Computed minimum direct gap and effective electron mass in crystals of three elements

The table below lists the minimum direct gap and effective electron mass of 15 crystals of three elements, which I calculated with PBEsol in SIESTA 5.4.2. All structures had been relaxed with HSE06 first, and the calculations here were done on those.

| crystal | structure | minimum direct gap (eV) | electron mass (mₑ) |
|---|---|---|---|
| VAg3Te4 | P-43m | 0.497 | 2.440 |
| InCuO2 | R-3m | 0.695 | 0.458 |
| HfCu2Se3 | C2/m | 0.716 | 0.967 |
| Li3VTe4 | P-43m | 1.109 | 1.833 |
| Sr2MgSb2 | Cmc2_1 | 1.173 | 0.270 |
| Sr2NF | Fd-3m | 1.446 | 0.314 |
| Si3Sn3N8 | C2 | 1.581 | 0.267 |
| CuBSe2 | I-42d | 1.673 | 0.400 |
| Hf3Si3N8 | C2 | 1.758 | 0.644 |
| Sr3Al2O6 | I4/mmm | 2.139 | 0.531 |
| NbTlO4 | P2/c | 2.321 | 0.884 |
| YVO4 | I4_1/amd | 2.960 | 1.059 |
| NbBiO4 | I4_1/a | 3.090 | 0.935 |
| Si3Ge3N8 | C2 | 3.238 | 0.455 |
| LuNbO4 | I4_1/a | 3.821 | 1.998 |

In this table the effective electron mass and the minimum direct gap showed no clear relation.